## Computed band gaps for crystals with the cubic perovskite structure

Calculated values of the band gaps for 10 crystals with the cubic perovskite structure are summarized below. The calculations used PW91 as implemented in GPAW. The geometries were taken from a preceding relaxation with PBE. The mean atomic mass needs no calculation, since it follows from the chemical formula alone.

| crystal | band gap (eV) | mean atomic mass (u) |
|---|---|---|
| YAlO3 | 2.88 | 32.78 |
| CsCdF3 | 3.22 | 60.46 |
| CaZrO3 | 3.30 | 35.86 |
| CsHgF3 | 0.82 | 78.10 |
| LaAlO3 | 3.52 | 42.78 |
| AlInO3 | 0.00 | 37.96 |
| CsPbI3 | 1.43 | 144.16 |
| MgInH3 | 0.00 | 28.43 |
| BaZrO3 | 2.95 | 55.31 |
| MgTlH3 | 0.91 | 46.34 |

The band gap does not follow the mean atomic mass in any evident way here. The band gaps obtained with PW91 are, as a rule, smaller than measured band gaps.